Crystals of space group P-31m that contain oxygen: calculated lattice parameter a and electronic permittivity

Calculated values of the lattice parameter a and electronic permittivity are reported here for 7 crystals of space group P-31m that contain oxygen. All calculations were carried out in the unnamed plane-wave code at the PBEsol level.

\begin{tabular}{lrr}
\hline
crystal & a (Å) & electronic relative permittivity \\
\hline
ThZr2O6 & 5.46 & 4.75 \\
ThHf2O6 & 5.42 & 4.57 \\
PbSb2O6 & 5.33 & 4.56 \\
SrBi2O6 & 5.57 & 4.46 \\
ThSn2O6 & 5.36 & 4.30 \\
SrAs2O6 & 4.89 & 3.54 \\
Li3AlGa2O6 & 4.94 & 3.53 \\
\hline
\end{tabular}

For ThZr2O6 an electronic permittivity of 4.75 was obtained, the highest in the set, and for Li3AlGa2O6 one of 3.53, the lowest. Crystals with a higher electronic permittivity tend to have a larger lattice parameter a as well. Against the trend, a higher electronic permittivity is found for ThHf2O6 than for SrBi2O6 (4.57 and 4.46), whereas the lattice parameter a of ThHf2O6 is smaller: 5.42 Å, compared with 5.57 Å.